This entry collects work function and density of states near the Fermi level of 14 films that contain antimony. We calculated everything with WC, using SIESTA. All geometries had been relaxed with PBEsol before this step.

| crystal | crystal structure | film | work function (eV) | DOS within 0.2 eV of the Fermi level (states/eV per atom) |
|---|---|---|---|---|
| AlSb(010) | Cm | 9.6 Å | 4.18 | 0.229 |
| RbNaSbCl6(111) | – | 12 Å, Na at the surface | 5.74 | 0.368 |
| Rb2SbCl6(111) | – | 12 Å, Rb at the surface | 5.08 | 0.374 |
| GeSb2Te4(10-11) | R-3m | 7.3 Å | 4.83 | 0.671 |
| RbKSbCl6(111) | – | 12 Å, K at the surface | 5.26 | 0.372 |
| GaPt2Sb(100) | Pmn2_1 | 5.7 Å | 4.74 | 0.560 |
| NbSb2(010) | C2/m | 3.6 Å | 4.50 | 0.699 |
| CrSb(10-10) | NiAs type | 13.7 Å | 4.75 | 0.474 |
| CsRbSbCl6(111) | – | 12 Å, Cs at the surface | 4.89 | 0.376 |
| CuAuSb(010) | Pmm2 | 14.7 Å | 4.64 | 0.331 |
| LaSb2(110) | Cmce | 6.6 Å | 3.63 | 0.396 |
| NiSbSe(001) | P2_13 | 12.1 Å | 4.61 | 0.466 |
| CaPd2SbAs(100) | – | 9 Å, Sb at the surface | 4.11 | 0.503 |
| Sn3Pb2Sb5(100) | – | 15 Å, Pb at the surface | 3.97 | 0.440 |

The density of states near the Fermi level of NbSb2(010) is highest in the table at 0.699 states/eV per atom, while that of AlSb(010) is lowest at 0.229 states/eV per atom. Knowing the work function here doesn't tell you much about the density of states near the Fermi level. GeSb2Te4(10-11) and CsRbSbCl6(111) have nearly the same work function (4.83 eV and 4.89 eV) but clearly different densities of states near the Fermi level: 0.671 states/eV per atom and 0.376 states/eV per atom.